For 11 crystals of four elements, the table gives the density and volume per atom. The values come from calculations with MACE-MPA-0, carried out in MACE. No calculation enters the mean atomic mass. It is derived from the formula of each crystal.

| crystal | mean atomic mass (u) | density (g/cm³) | volume per atom (Å³) |
|---|---|---|---|
| CuAuHg2Si2 (F222) | 119.6 | 10.682 | 18.599 |
| ZrHf2GeO8 (C2/m) | 54.1 | 8.335 | 10.771 |
| ZnCd3Hg2O6 (Cm) | 75.0 | 8.308 | 14.987 |
| ZrHf2SiO8 (Cm) | 50.4 | 6.182 | 13.527 |
| Ba3CaPd2O6 (C2) | 63.4 | 6.160 | 17.094 |
| Sc2TaNbO8 (P1) | 41.0 | 5.616 | 12.117 |
| BaZnTeSe (R3m) | 102.3 | 5.525 | 30.753 |
| ZnBeCd2Se4 (Pm) | 76.9 | 5.103 | 25.022 |
| In8SbAsP6 (Cm) | 81.3 | 4.817 | 28.031 |
| Li4Fe3MoP4 (Amm2) | 34.6 | 4.079 | 14.085 |
| Cu2SeSO8 (Amm2) | 30.5 | 4.059 | 12.483 |

On the whole, the crystals with the higher mean atomic mass are also those with the larger volume per atom. Compare ZrHf2GeO8 with Li4Fe3MoP4. The mean atomic mass is 54.1 u for ZrHf2GeO8 and 34.6 u for Li4Fe3MoP4. The volume per atom, however, is 10.771 Å³ for ZrHf2GeO8 and 14.085 Å³ for Li4Fe3MoP4, so it is smaller for ZrHf2GeO8. A further exception appears when CuAuHg2Si2 is compared with In8SbAsP6. Here CuAuHg2Si2 shows the higher mean atomic mass (119.6 u against 81.3 u). Yet its volume per atom of 18.599 Å³ is smaller than the 28.031 Å³ found for In8SbAsP6. For the 6 crystals that contain oxygen, the mean volume per atom is 13.497 Å³. It is 23.298 Å³ for all other crystals.